Table of formation energy and volume per atom for crystals of three elements

Below are 8 crystals of three elements with their formation energy and volume per atom. All values are calculated, with SevenNet-l3i5+D3(BJ) in SevenNet 0.13.0.

```
crystal         formation energy (eV/atom)  volume per atom (Å³)
Al2GaP3 (Imm2)                     -0.5333                 20.18
MoTeS (R3m)                        -0.5683                 20.27
ScGaO3 (R3m)                       -2.5063                 11.75
TiPtS4 (P2/m)                      -0.9150                 18.17
Al4SbAs3 (Cm)                      -0.3183                 24.58
Sb2Te2S (R3m)                      -0.1861                 28.05
Li8HfO6 (R-3)                      -2.3574                  8.67
Cd2AsBr (R3m)                      -0.3351                 30.63
```

Crystals with a higher formation energy mostly have a larger volume per atom as well. I note Al2GaP3 and MoTeS as one departure from the rule. The formation energy of Al2GaP3 (-0.5333 eV/atom) is higher than that of MoTeS (-0.5683 eV/atom), and still its volume per atom, 20.18 Å³, is smaller than 20.27 Å³. In this table the largest volume per atom belongs to Cd2AsBr, with 30.63 Å³, and the smallest volume per atom to Li8HfO6, with 8.67 Å³.